The density and volume per atom shown below were not measured but calculated, with PBE in the unnamed plane-wave code, for 12 crystals that contain thallium. We should keep in mind that the mean atomic mass is fixed by the formula and is therefore not a calculated result.

```
crystal   structure  density (g/cm³)  volume per atom (Å³)  mean atomic mass (u)
Be3Tl        P6/mmm             6.74                 14.26                    58
Tl2Sn2H5       R-3m             6.63                 18.12                    72
Tl3S2          R-3m             7.79                 28.87                   135
ZrTl2F       I4/mmm             8.69                 24.78                   130
BaTl      rock salt             5.88                 48.24                   171
Tl2As3         R-3m             7.89                 26.67                   127
Ba2Tl3C        C2/m             7.54                 33.04                   150
TlGe         P4/nmm             8.06                 28.54                   139
Ca4AlTl       F-43m             3.05                 35.54                    65
AlTlCl3        R-3c             4.26                 26.34                    68
TlBiS2         R-3m             7.12                 27.86                   119
TlO3       P6_3/mmc             8.93                 11.73                    63
```

- If we sort the table by volume per atom, BaTl comes out on top with 48.24 Å³, and TlO3 sits at the bottom with 11.73 Å³.
- As a rule of thumb for this table, a larger volume per atom mostly comes with a higher mean atomic mass, even if not every pair of crystals follows it.
- The comparison of Ca4AlTl with ZrTl2F goes against the trend. Although Ca4AlTl has the larger volume per atom of the two, 35.54 Å³ rather than 24.78 Å³, its mean atomic mass is lower: 65 u against 130 u.